# Worked example: band gap and mean nearest-neighbour distance of films that contain aluminium

This exercise uses 10 films that contain aluminium. Their band gap and mean nearest-neighbour distance come from calculations with PBEsol in VASP.

```
crystal,crystal structure,film,band gap (eV),mean nearest-neighbour distance (Å)
LaAl3Cu(100),I4mm,10.6 Å,0.00,2.592
AlAg4(10-11),R-3m,5.0 Å,0.00,2.678
Al4CuPt(110),Cmme,8.9 Å,0.00,2.496
LiAl3(111),–,"12 Å, Al at the surface",0.00,2.800
Al4GaSb5(100),Imm2,8.7 Å,0.63,2.654
Al3SbAs2(11-20),P3m1,8.3 Å,0.81,2.479
Al5As4P(100),I-4m2,8.0 Å,1.06,2.410
Al2Ga3Sb5(11-20),R3m,4.3 Å,1.11,2.613
Al2InAs2P(010),Cm,8.1 Å,1.18,2.412
AlGaO3(11-20),R-3,4.9 Å,2.12,1.835
```

The mean nearest-neighbour distance and the band gap mostly move in opposite ways. A crystal with a larger mean nearest-neighbour distance usually has a smaller band gap. Not every pair follows the trend. Take Al4GaSb5(100) and Al4CuPt(110), with a mean nearest-neighbour distance of 2.654 Å and 2.496 Å. The band gap values are 0.63 eV and 0.00 eV. So the band gap of Al4GaSb5(100) is larger, against the trend. Another exception is Al2Ga3Sb5(11-20) compared with Al3SbAs2(11-20). Its mean nearest-neighbour distance is larger: 2.613 Å, while Al3SbAs2(11-20) has 2.479 Å. Still, its band gap of 1.11 eV is larger than the 0.81 eV of Al3SbAs2(11-20). On average, the band gap is 1.29 eV for the crystals that contain gallium, of which there are 3. It is 0.44 eV for the rest. LaAl3Cu(100) and Al2Ga3Sb5(11-20) have nearly the same mean nearest-neighbour distance, 2.592 Å and 2.613 Å. Their band gap differs clearly: 0.00 eV against 1.11 eV.